## Table of transverse speed of sound, elastic constant C44 and elastic constant C11 for crystals that contain platinum

Below, the transverse speed of sound, elastic constant C44 and elastic constant C11 are listed for 18 crystals that contain platinum. These values were obtained from calculations with r2SCAN in the unnamed plane-wave code.

| crystal | transverse speed of sound (km/s) | C44 (GPa) | C11 (GPa) |
|---|---|---|---|
| CuPtIrRu (P3m1) | 2.5 | 60 | 490.4 |
| ZnPt3 (Cu3Au type) | 2.0 | 100 | 300.4 |
| PtSb (NiAs type) | 1.7 | 27 | 180.5 |
| TiPtGe (half-Heusler) | 2.6 | 89 | 226.8 |
| Ta2PtW (P4/mmm) | 2.2 | 108 | 371.9 |
| Ti2NbPt (Heusler) | 2.6 | 54 | 297.5 |
| PdPtSn2 (P-3m1) | 1.9 | 62 | 161.5 |
| PtSe2 (Pa-3) | 2.0 | 39 | 176.4 |
| ZrPtSi (half-Heusler) | 2.8 | 80 | 241.4 |
| Mn4Co3Pt (P4/mmm) | 3.2 | 124 | 302.9 |
| PtPb (NiAs type) | 1.5 | 37 | 137.4 |
| Cu2PtRh (P4mm) | 2.4 | 115 | 335.2 |
| ThPt2 (cubic Laves) | 2.0 | 83 | 262.6 |
| NaPt2 (cubic Laves) | 2.4 | 92 | 214.2 |
| Ta2Pt (I4/mcm) | 2.5 | 117 | 393.8 |
| Cu2PtW (P4/mmm) | 1.5 | 40 | 301.2 |
| Al2CuPt (P3m1) | 2.3 | 45 | 189.4 |
| PtTeS (F-43m) | 1.8 | 32 | 74.3 |

Of all crystals listed, CuPtIrRu has the highest elastic constant C11, at 490.4 GPa, and PtTeS the lowest, at 74.3 GPa. Where the elastic constant C44 is higher, the elastic constant C11 is mostly higher too. This does not hold for ZnPt3 and CuPtIrRu. The elastic constant C44 of ZnPt3 is higher (100 GPa against 60 GPa), but its elastic constant C11 is lower, at 300.4 GPa against 490.4 GPa. Averaged over the 4 crystals that contain copper, the elastic constant C11 comes to 329.1 GPa. The other crystals give a mean of 238.7 GPa.